The table lists isotopically pure lattice thermal conductivity at 300 K and lattice parameter a for 13 crystals of space group I4_1/a. All values were calculated with PBEsol in the unnamed plane-wave code.

| crystal | lattice thermal conductivity at 300 K, single isotopes (W/(m K)) | a (Å) |
|---|---|---|
| TiGeO4 | 5.17 | 4.696 |
| ScVO4 | 4.79 | 4.837 |
| HfGeO4 | 11.19 | 4.853 |
| ZrGeO4 | 11.55 | 4.867 |
| LuVO4 | 5.52 | 4.954 |
| YVO4 | 6.53 | 5.005 |
| CaMoO4 | 2.77 | 5.205 |
| CaWO4 | 2.26 | 5.223 |
| SrMoO4 | 3.04 | 5.382 |
| SrWO4 | 2.51 | 5.405 |
| MoPbO4 | 1.35 | 5.428 |
| BaMoO4 | 2.31 | 5.575 |
| BaWO4 | 2.17 | 5.605 |

The highest isotopically pure lattice thermal conductivity at 300 K in the table belongs to ZrGeO4, at 11.55 W/(m K), and the lowest to MoPbO4, at 1.35 W/(m K). On the whole, lattice parameter a runs against isotopically pure lattice thermal conductivity at 300 K: where the isotopically pure lattice thermal conductivity at 300 K is higher, the lattice parameter a tends to be smaller. Compare ZrGeO4 with TiGeO4. ZrGeO4 has the higher isotopically pure lattice thermal conductivity at 300 K, 11.55 W/(m K) against 5.17 W/(m K), and still its lattice parameter a of 4.867 Å is larger than the 4.696 Å of TiGeO4. Split by whether they contain germanium, the crystals differ in mean isotopically pure lattice thermal conductivity at 300 K: 9.30 W/(m K) for those 3, 3.33 W/(m K) for the others.